Calculated surface energy, mean nearest-neighbour distance and net spin moment per atom of films that contain nickel

For each of the 6 films that contain nickel below, the surface energy, mean nearest-neighbour distance and net spin moment per atom were calculated with r2SCAN, using the unnamed plane-wave code.

| crystal | crystal structure | film | surface energy (J/m²) | mean nearest-neighbour distance (Å) | net moment per atom (μB) |
|---|---|---|---|---|---|
| NiWO4(010) | P2/c | 5.6 Å | 1.0 | 1.8074 | 0.333 |
| MnAl2Ni(110) | P4/mmm | 7.9 Å | 1.7 | 2.4684 | 0.798 |
| NiMoO4(110) | Cmcm | 14.1 Å | 2.3 | 1.7945 | 0.333 |
| Fe6Co5Ni(010) | Cmmm | 17.8 Å | 2.6 | 2.4264 | 2.329 |
| Co3Ni2Pt(001) | I4_1/amd | 10.5 Å | 2.6 | 2.4860 | 1.302 |
| FeNi3(311) | Cu3Au type | 4.2 Å | 2.6 | 2.3411 | 1.347 |

As a rule, though not always, a larger net spin moment per atom comes with a higher surface energy. MnAl2Ni(110) and NiMoO4(110) run against this trend. The net spin moment per atom of MnAl2Ni(110) is larger (0.798 μB versus 0.333 μB), while its surface energy is lower (1.7 J/m² versus 2.3 J/m²).